Mean nearest-neighbour distance, density of states near the Fermi level and density in crystals of space group P6/mmm

For 9 crystals of space group P6/mmm, we calculated the mean nearest-neighbour distance, density of states near the Fermi level and density with RPBE, using SIESTA. The results are collected in the table that follows.

| crystal | mean nearest-neighbour distance (Å) | DOS within 0.2 eV of the Fermi level (states/eV per atom) | density (g/cm³) |
|---|---|---|---|
| LaNi5 | 2.5468 | 0.99 | 8.170 |
| TaAl2 | 2.6745 | 0.68 | 7.860 |
| NbAl2 | 2.6812 | 0.63 | 4.882 |
| LaCo5 | 2.5546 | 1.64 | 8.064 |
| LaPd5 | 2.7988 | 0.88 | 9.614 |
| LaHg2 | 3.0734 | 0.84 | 11.143 |
| CaHg5 | 3.0465 | 0.37 | 11.458 |
| MgB2 | 2.0358 | 0.24 | 2.568 |
| ScB2 | 2.0630 | 0.31 | 3.620 |

Crystals with a higher density tend to have a larger mean nearest-neighbour distance as well. Compare LaNi5 and NbAl2: the density is higher for LaNi5 (8.170 g/cm³, against 4.882 g/cm³), while the mean nearest-neighbour distance is smaller (2.5468 Å, against 2.6812 Å). The largest mean nearest-neighbour distance belongs to LaHg2 (3.0734 Å), while MgB2 has the smallest (2.0358 Å).